### Calculated mean nearest-neighbour distance and formation energy of crystals of three elements

The table below lists the mean nearest-neighbour distance and formation energy of 19 crystals of three elements, as calculated with rVV10 in the unnamed code.

```
crystal   structure  mean nearest-neighbour distance (Å)  formation energy (eV/atom)
Mg3Sn5O8       P4mm                                2.091                     -1.7999
Hf2TeS3       P-3m1                                2.629                     -1.4443
Zn3Sn5O8       P4mm                                2.106                     -1.3138
HfVS4         P-3m1                                2.485                     -1.2761
ZrVS4         P-3m1                                2.496                     -1.2703
TiVS4         P-3m1                                2.414                     -1.2005
Zr4Te5S3         Cm                                2.720                     -1.1458
Hf4Te5S3         Cm                                2.704                     -1.0885
TaWS4           R3m                                2.469                     -1.0145
Ti4Te5S3         Cm                                2.580                     -0.9396
HfVSe4        P-3m1                                2.623                     -0.9137
ZrSi3S8       P-3m1                                2.389                     -0.7733
Ga8Se5S3       P3m1                                2.456                     -0.6193
ZrSn3Se8       P2/m                                2.757                     -0.5254
Bi4SeS        P-3m1                                3.039                     -0.1891
Sb4SeS        P-3m1                                2.898                     -0.1234
H8C9S        P2_1/c                                1.199                     -0.1116
H8SeC9       P2_1/c                                1.208                     -0.0690
As4SeS        P-3m1                                2.609                     -0.0446
```

The formation energy ranges from -1.7999 eV/atom for Mg3Sn5O8 to -0.0446 eV/atom for As4SeS. For this set of crystals, knowing the formation energy gives little indication of the mean nearest-neighbour distance. The formation energy decreases monotonically through the series As4SeS -0.0446 eV/atom, Sb4SeS -0.1234 eV/atom, Bi4SeS -0.1891 eV/atom, in which one element descends its group.